# Table of mean nearest-neighbour distance, density and Debye temperature for crystals that contain ruthenium

The following table gives calculated values of mean nearest-neighbour distance, density and Debye temperature for 9 crystals that contain ruthenium. All calculations used AM05 and were run in VASP 6.6.1.

| crystal | structure | mean nearest-neighbour distance (Å) | density (g/cm³) | elastic Debye temperature (K) |
|---|---|---|---|---|
| Al2NiRu | P4/mmm | 2.5333 | 7.09 | 564.4 |
| ScRu | CsCl type | 2.7429 | 7.63 | 364.1 |
| TiRu | CsCl type | 2.6335 | 8.79 | 505.9 |
| ZrRu | CsCl type | 2.7962 | 9.49 | 393.9 |
| AlRu2Ge | P4/mmm | 2.5764 | 9.52 | 491.9 |
| RuGe | CsCl type | 2.5960 | 10.71 | 400.3 |
| FeRu2Sn | Heusler | 2.6557 | 10.85 | 411.9 |
| FeRu2Pb | Heusler | 2.6929 | 12.85 | 333.7 |
| HfRu | CsCl type | 2.7701 | 14.18 | 359.8 |

In general, the larger the mean nearest-neighbour distance, the lower the Debye temperature, although the trend is not strict. The trend does not hold for every pair. ZrRu has the larger mean nearest-neighbour distance (2.7962 Å against 2.6929 Å), yet its Debye temperature is higher than that of FeRu2Pb (393.9 K against 333.7 K). Consider TiRu 505.9 K, ZrRu 393.9 K, HfRu 359.8 K. Only one element is exchanged, each time for the next one down the group, and the Debye temperature falls every time. The Debye temperature is highest for Al2NiRu and lowest for FeRu2Pb, at 564.4 K and 333.7 K respectively.